Below are 10 crystals that contain barium. The band gap on the k-point mesh and maximum atomic spin moment shown for them are r2SCAN results from VASP. Before these calculations, the crystal structures had been relaxed. The method for that was PBE+U. Gaps under 0.1 eV are given as zero. The mean atomic mass is given by the composition. The calculations do not produce it.

```
crystal	structure	mean atomic mass (u)	gap on the k-point mesh (eV)	max. spin moment of an atom (μB)
BaNiBiO4	Pnma	67	1.26	1.86
Ba3VF10	Cmcm	47	1.38	1.03
Ba2VCoO6	P-3m1	48	1.66	0.00
BaSr2Mn2O7	I4/mmm	45	0.00	2.86
BaAl2Ni2O7	P-1	35	1.03	1.87
Ba5ZrV4O15	P1	49	0.21	1.01
Ba4SrMn5O15	P4/mmm	46	0.00	3.43
Ba2CrReO6	I4/mmm	61	0.00	2.69
Ba2La2V4O11	Cmmm	49	0.00	1.81
Ba2SrCr3O9	P1	44	0.20	2.08
```

Put the maximum atomic spin moment next to the band gap on the k-point mesh. Where the maximum atomic spin moment is larger, the band gap on the k-point mesh is mostly smaller. Not every pair follows this. For Ba2SrCr3O9, the maximum atomic spin moment is 2.08 μB, above the 1.81 μB of Ba2La2V4O11. But the band gap on the k-point mesh of Ba2SrCr3O9 is 0.20 eV, which is larger than the 0.00 eV of Ba2La2V4O11. Ba3VF10 and Ba5ZrV4O15 almost match in maximum atomic spin moment: 1.03 μB against 1.01 μB. In band gap on the k-point mesh they differ clearly: 1.38 eV against 0.21 eV.